## Mean nearest-neighbour distance and surface energy across a set of films with (001) faces that contain selenium

The table covers 12 films with (001) faces that contain selenium. For each one it lists the mean nearest-neighbour distance and surface energy, as calculated in UPET with PET-OMAD-S.

```
crystal           crystal structure    film  mean nearest-neighbour distance (Å)  surface energy (J/m²)
Pb3Se2S(001)                   Immm  13.0 Å                                 2.85                    0.4
Ta4InTe4Se4(001)              F-43m  16.5 Å                                 2.60                    0.3
HfSe2(001)                   P2_1/c   9.9 Å                                 2.56                    0.7
TiSe(001)                      Pnma   6.3 Å                                 2.53                    0.9
PdSe2(001)                     Pa-3  12.4 Å                                 2.46                    0.3
RhSe2(001)                     Pa-3  12.2 Å                                 2.44                    0.5
TaInSe2S2(001)               P2_1/c   6.3 Å                                 2.41                    0.3
OsSe2(001)                     Pa-3   5.9 Å                                 2.40                    1.2
Pd4Se(001)                  P-42_1c   5.6 Å                                 2.38                    1.2
PdPtSe4(001)                 P2_1/c   5.9 Å                                 2.37                    0.4
CsBSe3(001)                  P2_1/c   8.9 Å                                 2.32                    0.3
PdSeS(001)                   P2_1/c  11.4 Å                                 2.27                    0.7
```

If we sort the table by mean nearest-neighbour distance, Pb3Se2S(001) comes out on top with 2.85 Å and PdSeS(001) at the bottom with 2.27 Å. Knowing the surface energy of a crystal here tells you little about its mean nearest-neighbour distance.